**Crystals of three elements: elastic constant C12, elastic constant C13 and elastic constant C33**

This table lists 9 crystals of three elements. For each one it gives the elastic constant C12, elastic constant C13 and elastic constant C33. All values were calculated with PBEsol in the unnamed plane-wave code.

| crystal | C12 (GPa) | C13 (GPa) | C33 (GPa) |
|---|---|---|---|
| VWC2 (P-6m2) | 219.04 | 169.83 | 844 |
| Ta3WN4 (P-6m2) | 211.08 | 199.80 | 811 |
| Ta2VC3 (P-3m1) | 166.34 | 215.71 | 558 |
| CoNiS2 (R-3m) | 72.62 | 101.56 | 411 |
| Al10WMo (P312) | 67.31 | 61.79 | 291 |
| MgCo3O4 (P4/mmm) | 180.55 | 138.21 | 290 |
| Ti3TaCu2 (P4/mmm) | 102.30 | 139.88 | 193 |
| MgCdTe2 (P-3m1) | 42.50 | 38.58 | 90 |
| K4PCl (R-3m) | 8.87 | 6.65 | 13 |

- Which crystal has the highest elastic constant C33? That's VWC2, at 844 GPa. The lowest belongs to K4PCl, at 13 GPa.
- Put the elastic constant C12 next to the elastic constant C33. Mostly, when one goes up, so does the other.
- Here's an exception. The elastic constant C12 of MgCo3O4, 180.55 GPa, is higher than the 72.62 GPa of CoNiS2. Even so, the elastic constant C33 of MgCo3O4 is lower: 290 GPa, where CoNiS2 has 411 GPa.
- Mean elastic constant C33: 649 GPa for the 3 crystals that contain tungsten, 259 GPa for the others.